The following band gaps of 12 crystals that contain germanium were calculated with VASP 6.6.1 at the G0W0@HSE06 level. All crystal structures are those relaxed with r2SCAN+rVV10 before the present runs. The formula alone fixes the mean atomic mass, so this column is not a computed result.

| crystal | structure | mean atomic mass (u) | band gap (eV) |
|---|---|---|---|
| ScGe2BiTe5 | P3m1 | 115.2 | 0.996 |
| ScGe2SbTe5 | P3m1 | 105.6 | 0.692 |
| Ge4Te3Se | Pm | 94.0 | 0.294 |
| GeSn3Se4 | Cmc2_1 | 93.1 | 1.173 |
| Ge3Te2Se | P3m1 | 92.0 | 0.641 |
| Ge5Sn3Se8 | Cm | 84.4 | 1.320 |
| Ge7SnSe8 | Cm | 78.7 | 1.327 |
| GeSe | Pnma | 75.8 | 1.341 |
| SiGe4C3 | Pmm2 | 44.3 | 0.727 |
| GeC | P6_3/mmc | 42.3 | 1.074 |
| GeH4 | C2/c | 15.3 | 3.124 |
| GeH4 | P2_12_12_1 | 15.3 | 9.489 |

The band gap ranges from 0.294 eV for Ge4Te3Se to 9.489 eV for GeH4 (P2_12_12_1). In general, the mean atomic mass is lower where the band gap is larger. Compare ScGe2BiTe5 with Ge3Te2Se: the band gap is 0.996 eV against 0.641 eV, while the mean atomic mass is 115.2 u against 92.0 u, so the mean atomic mass of ScGe2BiTe5 is higher despite its larger band gap.